The following table gives density and formation energy for 18 crystals that contain phosphorus. The values were obtained with PBE, as implemented in VASP.

```
crystal       structure  density (g/cm³)  formation energy (eV/atom)
Ta3Nb3PN5            C2           10.799                      −0.945
MgAuP             P-62m            7.901                      −0.318
LaPTe3           P2_1/m            6.095                      −0.709
CoNiP2             Pmma            6.081                      −0.451
Co2CuP2I2         F-43m            5.489                      −0.026
Ba6Bi2PN          P-6m2            5.433                      −0.803
Zn3InAs2P         P-6m2            5.408                      −0.061
GaIn5Sb2As3P         Cm            5.245                      −0.186
GaIn4Sb3P2          R3m            5.119                      −0.134
AlIn5SbAs4P          Pm            5.023                      −0.227
In2AsP            P-4m2            4.969                      −0.229
In2BSbP2           I4mm            4.612                       0.474
AlIn2As2P            Cm            4.597                      −0.327
Li4CuAgP2           R3m            4.077                      −0.476
In4P3Cl3             Cm            4.055                      −0.438
Al5Sb4P             R3m            3.837                      −0.205
MgRuP2              R3m            3.738                      −0.112
Al3Ga3P5N            Cm            3.322                      −0.454
```

The highest density belongs to Ta3Nb3PN5 (10.799 g/cm³). The lowest belongs to Al3Ga3P5N (3.322 g/cm³). In this table, the density and the formation energy show no clear relation. Ba6Bi2PN and Zn3InAs2P have almost the same density (5.433 g/cm³ and 5.408 g/cm³) but clearly different formation energy (−0.803 eV/atom and −0.061 eV/atom).